The shear modulus, volume per atom and bulk modulus of crystals of space group R3 that contain molybdenum

The shear modulus, volume per atom and bulk modulus of 10 crystals of space group R3 that contain molybdenum were calculated with PET-OMat-S by means of UPET 0.3.1. The values are reported in the table below.

<table>
<tr><th>crystal</th><th>shear modulus (GPa)</th><th>volume per atom (Å³)</th><th>bulk modulus (GPa)</th></tr>
<tr><td>Ag6MoSiO8</td><td>11.48</td><td>15.9</td><td>46</td></tr>
<tr><td>CoIrW3Mo3</td><td>100.30</td><td>15.2</td><td>267</td></tr>
<tr><td>TaWMoP3</td><td>129.95</td><td>15.0</td><td>207</td></tr>
<tr><td>LiNbMoO6</td><td>27.12</td><td>12.3</td><td>61</td></tr>
<tr><td>TiMn2MoO6</td><td>40.98</td><td>11.8</td><td>147</td></tr>
<tr><td>Ta3MoO6</td><td>34.58</td><td>11.7</td><td>221</td></tr>
<tr><td>Li2ZrMoO6</td><td>61.02</td><td>11.0</td><td>103</td></tr>
<tr><td>ZrHfMo4N6</td><td>152.25</td><td>10.8</td><td>291</td></tr>
<tr><td>TaWMoN3</td><td>176.10</td><td>10.5</td><td>358</td></tr>
<tr><td>CrAlMo4N6</td><td>163.10</td><td>9.6</td><td>311</td></tr>
</table>

- The values of the volume per atom extend from 9.6 Å³, obtained for CrAlMo4N6, up to 15.9 Å³, obtained for Ag6MoSiO8.
- The volume per atom and the bulk modulus are broadly related in the opposite sense, a larger volume per atom usually going with a lower bulk modulus.
- Comparison of CoIrW3Mo3 with Li2ZrMoO6 shows a departure from this pattern. The volume per atom of CoIrW3Mo3 is larger (15.2 Å³ compared with 11.0 Å³), whereas its bulk modulus is higher (267 GPa compared with 103 GPa).
- The mean volume per atom is 10.3 Å³ among the 3 crystals that contain nitrogen and 13.3 Å³ among the remaining ones.
- For Li2ZrMoO6 and ZrHfMo4N6 the volume per atom is practically the same, 11.0 Å³ against 10.8 Å³. The bulk modulus, however, is 103 GPa in the one case and 291 GPa in the other.